Listed: 10 point defects in crystals that contain zirconium, with their distance to the site's neighbours and density of states near the Fermi level from PBEsol calculations in Quantum ESPRESSO.

```
crystal     crystal structure                                          defect  mean distance to neighbours (Å)  DOS within 0.4 eV of the Fermi level (states/eV per atom)
Zr2InC               P6_3/mmc  25% Mg, −3% biaxial strain in the (0001) plane                            3.265                                                       0.49
Zr2Ir                  I4/mcm                      Nb-doped, cell of 24 atoms                            3.191                                                       1.12
ZrTi2NbSi4                 Pm                                        12.5% Ge                            2.639                                                       0.44
Zr2CN                      Pm                                          25% Cl                            2.559                                                       0.35
ZrHfTiN3                 P3m1                                         8.33% P                            2.411                                                       0.35
Zr2TiN3                 P-3m1                                         8.33% F                            2.369                                                       0.39
Zr2Hf3C5                 R-3m                                           20% N                            2.324                                                       0.17
ZrN                 NiAs type                       C-doped, cell of 36 atoms                            2.308                                                       0.34
Zr5C2N3                  R-3m                                          20% Hf                            2.243                                                       0.25
ZrTiN2                   R-3m                                         14.3% V                            2.145                                                       0.41
```

Nb-doped Zr2Ir has the highest density of states near the Fermi level in the table, 1.12 states/eV per atom, and Zr2Hf3C5 with 20% N the lowest, 0.17 states/eV per atom. Density of states near the Fermi level and distance to the site's neighbours mostly rise together: a higher density of states near the Fermi level usually means a larger distance to the site's neighbours. An exception: the density of states near the Fermi level of ZrTiN2 with 14.3% V is higher than that of Zr2Hf3C5 with 20% N (0.41 states/eV per atom against 0.17 states/eV per atom), but its distance to the site's neighbours is smaller (2.145 Å against 2.324 Å).